Calculated distance to the site's neighbours, maximum gap near the Fermi level and change in volume per atom for point defects in crystals that contain oxygen

For 8 point defects in crystals that contain oxygen, the table gives distance to the site's neighbours, maximum gap near the Fermi level and change in volume per atom. Everything in it was computed with PBEsol in VASP 6.6.1.

```
crystal	crystal structure	defect	mean distance to neighbours (Å)	max. gap near the Fermi level (eV)	change in volume (%)
Sc2AlInO6	R3	Mg-doped, cell of 40 atoms	2.1174	3.8	-0.5
La2O3	P-3m1	16.7% F, −1% biaxial strain in the (0001) plane	2.7807	3.7	1.2
LiTaO3	R3c	Nb-doped, cell of 40 atoms	1.9912	3.6	0.0
MgO	R-3m	4.17% F	2.2247	3.5	2.4
Sr5CdO6	Pmmm	Pb-doped, cell of 24 atoms	2.5935	1.6	0.2
HfO2	P4_2/mnm	C-doped, cell of 24 atoms	2.2014	1.3	1.6
GaInO3	R32	16.7% N	2.1069	0.6	1.7
SnO2	rutile	F-doped, +2% biaxial strain in the (001) plane, cell of 24 atoms	2.2367	0.4	1.7
```

Mg-doped Sc2AlInO6 has the largest maximum gap near the Fermi level in the table (3.8 eV), and F-doped SnO2 has the smallest maximum gap near the Fermi level (0.4 eV). Broadly, the crystals with a larger maximum gap near the Fermi level are the ones with a smaller change in volume per atom, though there are exceptions. It doesn't hold for MgO with 4.17% F and C-doped HfO2. With 3.5 eV against 1.3 eV, MgO with 4.17% F has the larger maximum gap near the Fermi level of the two, yet its change in volume per atom (2.4 %) is larger than that of C-doped HfO2 (1.6 %).